Each row is one of 11 films that contain magnesium, and the columns give the surface energy and mean nearest-neighbour distance. The numbers are calculated, using SevenNet-0 as implemented in SevenNet 0.13.0.

| crystal | crystal structure | film | surface energy (J/m²) | mean nearest-neighbour distance (Å) |
|---|---|---|---|---|
| MgZn2Te3(11-20) | P3m1 | 4.4 Å | 0.2 | 2.6370 |
| Mg2Cd3Te5(11-20) | R3m | 9.2 Å | 0.2 | 2.7869 |
| MgHgSe2(11-20) | R3m | 10.7 Å | 0.3 | 2.5913 |
| Li5Mg(10-10) | P-62m | 9.1 Å | 0.4 | 2.9522 |
| MgSnAs2(110) | I-42d | 8.6 Å | 0.5 | 2.6185 |
| CaMg2Sb2(10-11) | P-3m1 | 17.7 Å | 0.5 | 2.9175 |
| Mg2ZnCdS4(11-20) | R-3m | 9.2 Å | 0.6 | 2.4570 |
| MgO(10-10) | wurtzite | 5.7 Å | 1.2 | 1.8971 |
| MgZnO2(10-10) | R-3m | 4.4 Å | 1.7 | 1.9178 |
| Mg3ZnO4(11-20) | R-3m | 7.5 Å | 2.0 | 2.0534 |
| MgZn3O4(010) | Amm2 | 11.9 Å | 2.4 | 1.9541 |

In general, a larger mean nearest-neighbour distance comes with a lower surface energy in this table, with some exceptions. Not every pair fits. For Li5Mg(10-10) the mean nearest-neighbour distance is 2.9522 Å and for MgZn2Te3(11-20) it is 2.6370 Å, so Li5Mg(10-10) is ahead there. Its surface energy, however, is higher: 0.4 J/m² for Li5Mg(10-10), 0.2 J/m² for MgZn2Te3(11-20). The same thing happens with CaMg2Sb2(10-11) and MgHgSe2(11-20). CaMg2Sb2(10-11) has a larger mean nearest-neighbour distance than MgHgSe2(11-20) (2.9175 Å versus 2.5913 Å), and still its surface energy is higher, 0.5 J/m² compared with 0.3 J/m².